### Computed densities of states near the Fermi level for crystals that contain rhenium

This table brings together 7 crystals that contain rhenium and reports their densities of states near the Fermi level, which we compute with r2SCAN+rVV10 in VASP. The crystal structures rest on a relaxation with PBE, carried out before the present calculations. The calculations play no part in the mean atomic mass, which the formula already gives.

```
crystal             DOS within 0.2 eV of the Fermi level (states/eV per atom)  mean atomic mass (u)
LuRe2SiC (Cmcm)                                                          0.41                117.50
LaRe2SiC (Cmcm)                                                          0.47                110.29
Na2ReMoO6 (R-3)                                                          0.27                 42.41
VRe4 (Fmmm)                                                              0.85                159.16
YOs2ReSi2 (Cmmm)                                                         0.66                118.62
Sr2MnRePb4 (I-4m2)                                                       0.67                155.65
YRe2SiC (Cmcm)                                                           0.42                100.28
```

On the whole, the density of states near the Fermi level grows with the mean atomic mass: where the mean atomic mass is higher, the density of states near the Fermi level is mostly higher too. LuRe2SiC and LaRe2SiC run against this trend: LuRe2SiC has the higher mean atomic mass (117.50 u against 110.29 u), yet its density of states near the Fermi level is lower, 0.41 states/eV per atom against 0.47 states/eV per atom. LuRe2SiC and YOs2ReSi2 have nearly the same mean atomic mass, 117.50 u and 118.62 u, but their density of states near the Fermi level differs clearly: 0.41 states/eV per atom against 0.66 states/eV per atom. Of the crystals in the table, 3 contain carbon. Their mean density of states near the Fermi level is 0.43 states/eV per atom, against 0.61 states/eV per atom for the remainder.